Calculated defect formation energy, maximum shift of a host atom and outward shift of the neighbours of point defects in crystals that contain hafnium

The table lists the calculated defect formation energy, maximum shift of a host atom and outward shift of the neighbours of 9 point defects in crystals that contain hafnium, obtained with PBEsol in GPAW 26.7.0.

```
crystal      crystal structure                                                                                        defect  defect formation energy (eV)  max. shift of a host atom (Å)  mean outward shift of neighbours (Å)
HfGeO4                    Cmmm  O vacancy (next to 1 Ge and 2 Hf), −0.8% biaxial strain in the (010) plane, cell of 23 atoms                          5.21                          0.495                                 −0.14
YHfFe4                   F-43m                                                                   Y vacancy, cell of 23 atoms                          2.99                          0.328                                 −0.08
HfSiS                   P4/nmm                           Si vacancy, −1% biaxial strain in the (001) plane, cell of 23 atoms                          2.20                          0.081                                 −0.02
HfNbS4                       –                                                    Nb-on-Hf antisite, sheet, cell of 36 atoms                          1.22                          0.222                                 −0.02
ZrHfSe4                  I-4m2                                                           Hf-on-Zr antisite, cell of 30 atoms                          0.13                          0.018                                 −0.01
HfSeS                        –                                                     S-on-Se antisite, sheet, cell of 36 atoms                         −0.44                          0.024                                 −0.01
ScHf2C3                  P-3m1                                                           Sc-on-Hf antisite, cell of 24 atoms                          1.55                          0.023                                  0.02
ZrHf3C4                   Cmmm                                           C vacancy (next to 4 Hf and 2 Zr), cell of 31 atoms                          1.25                          0.096                                  0.07
Hf3Te2Se2S2                  –                                                           Te vacancy, sheet, cell of 26 atoms                          2.32                          0.306                                  0.29
```

The O vacancy in HfGeO4 has the largest maximum shift of a host atom in the table (0.495 Å), and the Hf-on-Zr antisite in ZrHfSe4 has the smallest maximum shift of a host atom (0.018 Å). As a tendency, a larger maximum shift of a host atom is found together with a higher defect formation energy. Against this tendency, the Si vacancy in HfSiS has a higher defect formation energy than the Nb-on-Hf antisite in HfNbS4 (2.20 eV and 1.22 eV) and still a smaller maximum shift of a host atom (0.081 Å and 0.222 Å). The defects are neutral, and their energies refer to atoms exchanged with the pure elements.